### Crystals that contain ruthenium: mean nearest-neighbour distance, density and density of states near the Fermi level

This table holds calculated mean nearest-neighbour distance, density and density of states near the Fermi level for 15 crystals that contain ruthenium. The method is MS2, and the program is VASP 6.6.1. These calculations do not show whether all of these crystals can be made. Some exist only on paper.

```
crystal,mean nearest-neighbour distance (Å),density (g/cm³),DOS within 0.2 eV of the Fermi level (states/eV per atom)
AlRu3W2 (P4/mmm),2.621,13.8,0.78
Ni2RuPb (Heusler),2.616,12.8,1.00
Ni2Ru (Amm2),2.491,10.5,1.34
TaRuPb2O6 (P4/mmm),2.123,10.2,0.22
Pt3Ru3W2 (P-6m2),2.693,18.3,0.64
Ir3Ru3W2 (P-6m2),2.679,18.6,0.43
ThRu2Si2 (I4/mmm),2.550,9.6,0.47
Ir2Ru (Amm2),2.670,19.5,0.99
AlRu (P2_13),2.448,7.7,0.73
AlRu (R-3m),2.566,7.7,0.65
ZrPtRuSi2 (I-4m2),2.467,9.6,0.36
ThRu2Sn2 (I4/mmm),2.738,10.6,0.46
IrRu5WMo (Amm2),2.664,14.7,0.78
AlAgPtRu2 (I4mm),2.610,12.3,1.06
ThGa2Ru2 (I4/mmm),2.591,10.7,0.42
```

As mean nearest-neighbour distance rises, density mostly rises too. ThRu2Sn2 and AlRu3W2 break the pattern. The mean nearest-neighbour distance of ThRu2Sn2 is larger (2.738 Å against 2.621 Å), but its density is lower (10.6 g/cm³ against 13.8 g/cm³).